# Results for crystals that contain oxygen: maximum zone-centre phonon frequency without LO shift, lattice thermal conductivity at 300 K and volume per atom

I ran r2SCAN calculations in the unnamed plane-wave code for 10 crystals that contain oxygen, and the table gives their maximum zone-centre phonon frequency without LO shift, lattice thermal conductivity at 300 K and volume per atom.

```
crystal  structure  max. phonon at Γ, no LO shift (cm⁻¹)  lattice thermal conductivity at 300 K (W/(m K))  volume per atom (Å³)
NaIO3         P6_3                                   824                                             1.71                 16.61
LiIO3         P6_3                                   816                                             2.24                 13.36
LiNbO3         R3c                                   889                                             4.48                 10.58
InPO4     I4_1/amd                                  1055                                             7.82                 11.01
LuPO4     I4_1/amd                                  1068                                            15.54                 11.46
YPO4      I4_1/amd                                  1058                                            17.16                 11.97
ScPO4     I4_1/amd                                  1081                                            17.31                 10.49
Ga2O3         C2/m                                   762                                            17.57                 10.50
Al2O3         R-3c                                   758                                            35.96                  8.50
CO2       P4_12_12                                  1265                                            50.06                  7.49
```

Of the crystals in the table, CO2 has the highest lattice thermal conductivity at 300 K, at 50.06 W/(m K), and NaIO3 has the lowest lattice thermal conductivity at 300 K, at 1.71 W/(m K). The volume per atom and the lattice thermal conductivity at 300 K tend to move in opposite directions in this set. Against this trend, YPO4 has a lattice thermal conductivity at 300 K of 17.16 W/(m K), which is higher than the 4.48 W/(m K) of LiNbO3, although its volume per atom of 11.97 Å³ is larger than the 10.58 Å³ of LiNbO3.